Calculated maximum shift of a host atom, outward shift of the neighbours and defect formation energy of point defects in crystals that contain silicon

Calculations with SevenNet-l3i5 in SevenNet provided the maximum shift of a host atom, outward shift of the neighbours and defect formation energy for the 9 point defects in crystals that contain silicon in the following table.

```
crystal,crystal structure,defect,max. shift of a host atom (Å),mean outward shift of neighbours (Å),defect formation energy (eV)
VCoNiSi3,R3m,"Si-on-Co antisite (next to 7 Si and 1 V), cell of 36 atoms",0.184,0.136,2.55
ZrSiO4,F-43m,"Si vacancy, cell of 23 atoms",0.774,-0.101,13.87
HfSiO4,Cmmm,"Si-on-Hf antisite, cell of 24 atoms",0.249,-0.181,3.51
Si3SnO8,Cmmm,"O vacancy (next to 2 Si and 1 Sn), cell of 23 atoms",0.573,-0.087,4.36
BaMg4Si3,P4/mmm,"Ba vacancy, cell of 31 atoms",0.116,-0.050,2.28
Si5Ge2C3,C2,"C-on-Ge antisite, cell of 30 atoms",0.417,-0.357,0.35
CoNi3Si8,Pmmm,"Co-on-Ni antisite (site 2 of 2), cell of 24 atoms",0.022,-0.022,-0.44
Co2SiGe,P2_1,"Co-on-Si antisite (next to 7 Co, 5 Ge and 1 Si), cell of 32 atoms",0.231,-0.005,1.26
LaSi,Pnma,"Si vacancy, cell of 31 atoms",0.108,0.064,1.89
```

In general, a larger maximum shift of a host atom goes with a higher defect formation energy in this table, though not in every case. One case against the tendency: the C-on-Ge antisite in Si5Ge2C3, with a larger maximum shift of a host atom than the Si-on-Co antisite in VCoNiSi3 (0.417 Å against 0.184 Å), has a defect formation energy of 0.35 eV, which is lower than the 2.55 eV of the Si-on-Co antisite in VCoNiSi3. Of all entries, the Si vacancy in ZrSiO4 has the highest defect formation energy (13.87 eV) and the Co-on-Ni antisite in CoNi3Si8 the lowest (-0.44 eV). Taking only the 3 crystals that contain oxygen, the mean defect formation energy comes to 7.25 eV. The remaining crystals give 1.31 eV. Only neutral defects are considered. The energies take the pure elements as the source and sink of exchanged atoms.